### Calculated substitution energy and density of states near the Fermi level of gallium-doped crystals that contain carbon

Below are the substitution energy and density of states near the Fermi level of 13 gallium-doped crystals that contain carbon. All values come from calculations with PBE in GPAW.

| crystal | crystal structure | defect | substitution energy (eV) | DOS within 0.4 eV of the Fermi level (states/eV per atom) |
|---|---|---|---|---|
| Zr4AlCdC2 | P-6m2 | Ga-doped, −0.75% biaxial strain in the (0001) plane, cell of 32 atoms | -0.27 | 0.54 |
| NbC | zinc blende | Ga-doped, cell of 32 atoms | 2.14 | 0.49 |
| Ti2SnC | P6_3/mmc | Ga-doped, cell of 32 atoms | -0.32 | 0.45 |
| Nb2AlC | P6_3/mmc | Ga-doped, cell of 32 atoms | -0.01 | 0.37 |
| WSiC2 | P3m1 | Ga-doped, cell of 32 atoms | 1.53 | 0.35 |
| TaSiC2 | P3m1 | Ga-doped, cell of 36 atoms | 0.90 | 0.25 |
| Si2GeC | P3m1 | Ga-doped, cell of 36 atoms | -1.22 | 0.17 |
| SiGe2C | P3m1 | Ga-doped, cell of 36 atoms | 0.09 | 0.16 |
| SiGe4C | P3m1 | Ga-doped, cell of 24 atoms | 0.17 | 0.14 |
| GeSn2C | Cm | Ga-doped, cell of 36 atoms | -0.58 | 0.12 |
| Si5GeSnC5 | P3m1 | Ga-doped, cell of 48 atoms | 0.49 | 0.09 |
| Si3Ge3C2 | R3m | Ga-doped, cell of 32 atoms | -0.71 | 0.09 |
| SiGe4C5 | Cm | Ga-doped, cell of 30 atoms | -0.05 | 0.07 |

- Of the crystals in the table, Ga-doped Zr4AlCdC2 has the highest density of states near the Fermi level (0.54 states/eV per atom) and Ga-doped SiGe4C5 has the lowest density of states near the Fermi level (0.07 states/eV per atom).
- The density of states near the Fermi level does not rise or fall with the substitution energy in any consistent manner here.
- Averaged over the 7 crystals that contain germanium, the density of states near the Fermi level comes to 0.12 states/eV per atom, compared with 0.41 states/eV per atom for the rest.

Defect energies here are for neutral defects, with atoms exchanged with the pure elements.